The following table collects densities for 11 crystals that contain nitrogen. These are calculated values, obtained with PBE using VASP 6.6.1. The column with the mean atomic mass is not calculated. Its values follow from the formula of each crystal.

\begin{tabular}{lrr}
\hline
crystal & mean atomic mass (u) & density (g/cm³) \\
\hline
Li4HN (P6/mmm) & 7.13 & 0.8 \\
Na2N (I4/mcm) & 20.00 & 2.0 \\
Na4Y3N (Pm-3m) & 46.59 & 3.1 \\
Mg5SnN2 (P3m1) & 33.53 & 3.2 \\
LiGeN (Cmmm) & 31.19 & 3.9 \\
B4AsN3 (Pmm2) & 20.02 & 4.3 \\
Ga4P3N (Pmm2) & 48.23 & 4.4 \\
Ga3P2N (I-4m2) & 47.52 & 4.5 \\
Ga3N2 (R-3c) & 47.44 & 4.8 \\
ZnSn4N (F-43m) & 92.37 & 5.9 \\
Ge2SnN2 (P-3m1) & 58.40 & 6.3 \\
\hline
\end{tabular}

The density of Ge2SnN2, 6.3 g/cm³, is the highest in the table, while that of Li4HN, 0.8 g/cm³, is the lowest. If we compare the mean atomic mass with the density, we see a general tendency for a higher mean atomic mass to come with a higher density. The tendency is not without exceptions. Compare Na4Y3N with B4AsN3: the mean atomic mass of Na4Y3N, 46.59 u, is higher than the 20.02 u of B4AsN3, and yet the density of Na4Y3N, 3.1 g/cm³, is lower than that of B4AsN3, 4.3 g/cm³. Density is the mean atomic mass divided by the volume per atom. The atoms of Na4Y3N are heavier than those of B4AsN3, but they also take up more room, 25.2 Å³ against 7.7 Å³, and this is why Na4Y3N ends up less dense. The same kind of exception appears for Ga4P3N and Ga3N2. Although the mean atomic mass of Ga4P3N (48.23 u) is higher than that of Ga3N2 (47.44 u), the density of Ga4P3N (4.4 g/cm³) is lower than that of Ga3N2 (4.8 g/cm³). Ga4P3N has heavier atoms than Ga3N2, yet it is less dense. This follows from the room its atoms occupy, 18.3 Å³ per atom against 16.4 Å³, since density is the mean atomic mass divided by the volume per atom.